## Calculated values of density and lattice parameter a, crystals of space group Pmm2 that contain nitrogen

The table lists the density and lattice parameter a of 10 crystals of space group Pmm2 that contain nitrogen, calculated with r2SCAN+D3(BJ) in VASP 6.6.1. The mean atomic mass is computed from the formula and is not an output of the calculations.

```
crystal    density (g/cm³)  a (Å)  mean atomic mass (u)
AlB7N8               2.330  2.558                    13
Al4B4PN7             2.392  2.870                    18
Al4B4SbN7            2.964  2.903                    23
AlB3N4               2.320  2.631                    14
AlGa2BN4             4.039  3.022                    29
GaBN2                3.810  2.776                    27
AlBN2                2.349  2.751                    16
InBN2                4.741  2.861                    38
Al4B4AsN7            2.699  2.889                    20
AlGaPN               3.936  3.474                    35
```

Of the crystals in the table, AlGaPN has the largest lattice parameter a, at 3.474 Å, and AlB7N8 has the smallest lattice parameter a, at 2.558 Å. The lattice parameter a mostly increases along with the mean atomic mass, with some exceptions.

Compare InBN2 and Al4B4SbN7: the mean atomic mass is 38 u for InBN2 and 23 u for Al4B4SbN7, so InBN2 has the higher mean atomic mass. Its lattice parameter a is nevertheless smaller, at 2.861 Å against 2.903 Å. Moving down the group in AlBN2 2.751 Å, GaBN2 2.776 Å, InBN2 2.861 Å, the lattice parameter a grows steadily.